# Crystals that contain germanium: density and mean nearest-neighbour distance

For 16 crystals that contain germanium, the density and mean nearest-neighbour distance given below were calculated with PET-OMAD-S, using UPET 0.3.1. The column of mean atomic mass depends only on the formula of each crystal, not on the calculations. The calculations do not indicate which of these crystals can actually be made, and certain of them have been described only in theory.

```
crystal	structure	density (g/cm³)	mean nearest-neighbour distance (Å)	mean atomic mass (u)
HfTiSiGe	Pm	8.397	2.5573	81.77
Si5GeN8	F-43m	4.518	1.8337	23.22
IrRuGe2	Pmc2_1	12.391	2.4685	109.64
ZrTaGe2	Pmm2	9.849	2.7395	104.36
Si8GeSn	P1	3.225	2.3787	41.60
LiGe2N3	Cmc2_1	4.857	1.8640	32.37
ZrMoSi3Ge	Amm2	6.338	2.6863	57.34
SiGeO4	Pmn2_1	5.283	1.8138	27.45
Cu8Si3Ge	I4mm	7.228	2.3789	55.44
GeBi2S4	I-4m2	6.162	2.7091	88.40
VW2Si3Ge3	Cm	9.573	2.5859	80.09
Ca2TiGeP4	I-4	3.003	2.4665	40.57
CdAg2GeS4	Pmn2_1	4.934	2.3316	66.13
Si3Ge5	P1	4.732	2.3950	55.93
GePb	wurtzite	7.336	2.7371	139.91
Zr4Co7Ge6	Im-3m	8.555	2.4895	71.37
```

Where the mean atomic mass is higher, the mean nearest-neighbour distance is mostly larger too. IrRuGe2 and ZrMoSi3Ge are one exception. IrRuGe2 has the higher mean atomic mass of the two, 109.64 u compared with 57.34 u, while its mean nearest-neighbour distance, 2.4685 Å, is smaller than that of ZrMoSi3Ge, 2.6863 Å.